This table holds calculated mean nearest-neighbour distance and work function for 8 films that contain palladium. I ran the calculations in VASP at the r2SCAN level.

```
crystal        crystal structure    film  mean nearest-neighbour distance (Å)  work function (eV)
HfPdSi(001)                 Pnma  15.0 Å                               2.5570               3.806
SrPd2P2(100)              I4/mmm   8.4 Å                               2.4813               3.711
LaPd2Sb2(100)             P4/nmm   4.6 Å                               2.7365               4.329
Pd4S(001)                P-42_1c  11.1 Å                               2.3025               4.686
Pd3Sn(111)            Cu3Au type   9.2 Å                               2.7939               4.742
PdIrGe2(010)              Pmc2_1  18.6 Å                               2.4637               4.386
PdPtAs4(100)                 P-1  12.6 Å                               2.4224               4.944
LiMgPdSn(110)              F-43m   6.8 Å                               2.7105               3.914
```

There is no clear tendency linking the work function with the mean nearest-neighbour distance among these crystals. In this table the largest work function belongs to PdPtAs4(100), with 4.944 eV, and the smallest work function to SrPd2P2(100), with 3.711 eV.